This table reports calculated mean nearest-neighbour distance, elastic constant C44 and shear modulus for 12 crystals that contain bismuth. The calculations used PET-OMat-S in UPET.

```
crystal,mean nearest-neighbour distance (Å),C44 (GPa),shear modulus (GPa)
ScAl2BiO6 (P-3m1),1.9541,117,75.16
TiNiBi2S6 (R3),2.4579,25,23.71
Ni2BiAs (P-6m2),2.4989,29,27.89
NiRhBiAs (P3m1),2.5686,28,22.06
NiCuSnBi (P3m1),2.5919,43,35.09
Ca6SnBiN2 (Fm-3m),2.6572,46,42.29
InNi2BiSb2 (R3m),2.7031,24,19.40
Y2CoAgBi2 (R3m),2.7796,39,34.20
In5Ni2Ag2Bi (P3m1),2.7958,14,14.59
MnCrBi2 (P-3m1),2.8683,46,27.63
Cs4NbBiBr12 (R-3m),2.9369,2,2.64
RbBiTe2 (R-3m),3.3196,16,14.33
```

The lowest shear modulus in the table is that of Cs4NbBiBr12 (2.64 GPa), and the highest shear modulus is that of ScAl2BiO6 (75.16 GPa). In most cases, the elastic constant C44 is higher where the shear modulus is higher. Comparing Y2CoAgBi2 with MnCrBi2 gives a counterexample. The shear modulus of Y2CoAgBi2 (34.20 GPa) exceeds that of MnCrBi2 (27.63 GPa), while the elastic constant C44 of Y2CoAgBi2 (39 GPa) is lower than that of MnCrBi2 (46 GPa).